## Properties of crystals that contain indium: heat capacity at 300 K and linear thermal expansion coefficient at 300 K

This table contains heat capacity at 300 K and linear thermal expansion coefficient at 300 K of 17 crystals that contain indium, computed at the PBEsol level with VASP 6.6.1.

| crystal | structure | isobaric heat capacity at 300 K (J/(K·mol of atoms)) | linear thermal expansion at 300 K (×10⁻⁶/K) |
|---|---|---|---|
| InAu2 | I4/mmm | 26.02 | 20 |
| InAs | rock salt | 25.63 | 18 |
| HfInAg2 | Heusler | 25.22 | 13 |
| InPd3 | I4/mmm | 24.98 | 12 |
| In4Sb3As | P-43m | 24.17 | 5 |
| Ga3InSb4 | P-4m2 | 24.02 | 6 |
| In3Sb2P | Imm2 | 23.80 | 5 |
| AlIn2Sb3 | Imm2 | 23.79 | 5 |
| GaIn2Sb2P | I-4m2 | 23.70 | 6 |
| In2AsP | P-4m2 | 23.29 | 5 |
| InP | P4_2/mnm | 22.73 | 4 |
| InBAs2 | R3m | 22.16 | 5 |
| AlIn2P3 | P3m1 | 22.07 | 4 |
| In2PN | P3m1 | 21.79 | 5 |
| InAlN2 | R3m | 17.82 | 4 |
| In2Si2O7 | C2/m | 17.23 | 2 |
| Al3InN4 | Cm | 16.64 | 3 |

- Where the heat capacity at 300 K is higher, the linear thermal expansion coefficient at 300 K is usually larger too.
- An exception is seen for In4Sb3As and GaIn2Sb2P: In4Sb3As has the higher heat capacity at 300 K of the two (24.17 J/(K·mol of atoms) against 23.70 J/(K·mol of atoms)), yet its linear thermal expansion coefficient at 300 K is smaller (5 ×10⁻⁶/K against 6 ×10⁻⁶/K).
- A further exception is given by InP and In2PN: the heat capacity at 300 K of InP is higher (22.73 J/(K·mol of atoms) against 21.79 J/(K·mol of atoms)), yet its linear thermal expansion coefficient at 300 K is smaller (4 ×10⁻⁶/K against 5 ×10⁻⁶/K).
- Among the listed crystals, 3 contain nitrogen. Their mean heat capacity at 300 K is 18.75 J/(K·mol of atoms), compared with 23.49 J/(K·mol of atoms) for the rest.